This table lists the net spin moment per atom and work function of 8 single layers. All values were calculated with PBEsol in VASP. A note on structures. These were relaxed with PBE before the calculations here.

```
crystal   net moment per atom (μB)  work function (eV)
VSe2                          0.24                5.07
TaNb2VS8                      0.11                5.46
Hf2VSe6                       0.13                5.54
NiO                           0.52                5.04
CdNiO2                        0.36                4.73
CdNi3O4                       0.39                4.66
ZrHfVSe6                      0.13                5.54
Zr2VSe6                       0.13                5.54
```

Start with the extremes. NiO has the largest net spin moment per atom in the table, at 0.52 μB. TaNb2VS8 has the smallest, at 0.11 μB. A rough rule holds in this set. A larger work function tends to come with a smaller net spin moment per atom. Treat it as a tendency only. Not every pair follows the trend. For Hf2VSe6 the work function is 5.54 eV and the net spin moment per atom is 0.13 μB. For TaNb2VS8 they are 5.46 eV and 0.11 μB. So Hf2VSe6 has the larger work function, but its net spin moment per atom is larger. Compare VSe2 and NiO. Their work function is nearly the same: 5.07 eV and 5.04 eV. Their net spin moment per atom is clearly not: 0.24 μB and 0.52 μB. Look at the 5 crystals that contain vanadium. On average their net spin moment per atom is 0.15 μB. For all the others it is 0.42 μB.